### Crystals with the antifluorite structure: longitudinal speed of sound, elastic constant C44 and lattice parameter a

Values of longitudinal speed of sound, elastic constant C44 and lattice parameter a for 11 crystals with the antifluorite structure follow. They were calculated with PET-MAD-S 1.6 in UPET 0.3.1. The mean atomic mass requires no calculation, only the formula.

| crystal | longitudinal speed of sound (km/s) | C44 (GPa) | a (Å) | mean atomic mass (u) |
|---|---|---|---|---|
| In2Au | 2.9 | 17.5 | 6.574 | 142.20 |
| Ga2Au | 3.4 | 27.6 | 6.092 | 112.14 |
| Zn2Pt | 3.5 | 11.0 | 5.929 | 108.61 |
| Al2Pt | 4.6 | 33.6 | 5.914 | 83.01 |
| Al2Pd | 5.5 | 30.6 | 5.917 | 53.46 |
| Zn2Si | 4.5 | 31.6 | 5.872 | 52.95 |
| Zn2C | 5.9 | 52.9 | 5.131 | 47.59 |
| Mg2Ge | 6.1 | 44.2 | 6.367 | 40.41 |
| Al2Cu | 6.8 | 75.6 | 5.762 | 39.17 |
| Mg2Si | 8.0 | 48.2 | 6.330 | 25.56 |
| Mg2C | 8.7 | 48.1 | 5.439 | 20.21 |

Where the elastic constant C44 is higher, the longitudinal speed of sound is mostly higher as well. Zn2C is an exception: its elastic constant C44 is higher than that of Mg2C (52.9 GPa against 48.1 GPa), yet its longitudinal speed of sound is lower (5.9 km/s against 8.7 km/s). Of all entries, Al2Cu has the highest elastic constant C44 and Zn2Pt the lowest elastic constant C44, at 75.6 GPa and 11.0 GPa. Moving one element down its group does not shift the elastic constant C44 in one direction: Mg2C 48.1 GPa, Mg2Si 48.2 GPa, Mg2Ge 44.2 GPa.